Calculations with LDA in SIESTA 5.4.2 give the formation energy and volume per atom of the 13 crystals that contain iron listed below. No calculation enters the mean atomic mass, which is fixed by the formula of each crystal.

| crystal | structure | formation energy (eV/atom) | volume per atom (Å³) | mean atomic mass (u) |
|---|---|---|---|---|
| HfFeNiSi2 | Cccm | −0.80 | 12.9 | 70 |
| NbFeSb | half-Heusler | −0.39 | 16.9 | 90 |
| Fe3Co2Ni2W | Cmm2 | −0.02 | 10.7 | 73 |
| Fe3Ge | Cu3Au type | −0.10 | 11.2 | 60 |
| FeCoNiW | Cmme | −0.09 | 11.2 | 89 |
| FeSe | NiAs type | −0.07 | 14.6 | 67 |
| FeSnN2 | P3m1 | −0.08 | 12.5 | 51 |
| LiFeNO4 | Pnma | −1.23 | 8.7 | 20 |
| FePdB2 | Pmc2_1 | −0.23 | 8.7 | 46 |
| FeSb2 | Pnnm | −0.02 | 19.3 | 100 |
| FeNi | P4/mmm | −0.04 | 10.3 | 57 |
| FeW3 | Fm-3m | 0.16 | 14.3 | 152 |
| FeAu | R-3m | 0.33 | 14.3 | 126 |

- Crystals with a larger volume per atom mostly have a higher mean atomic mass as well.
- Compare FeSe with FeCoNiW: a larger volume per atom for FeSe (14.6 Å³ against 11.2 Å³) comes with a lower mean atomic mass (67 u against 89 u).
- Another exception: FeSnN2 has a larger volume per atom than Fe3Co2Ni2W (12.5 Å³ against 10.7 Å³), yet its mean atomic mass is lower, 51 u compared with 73 u.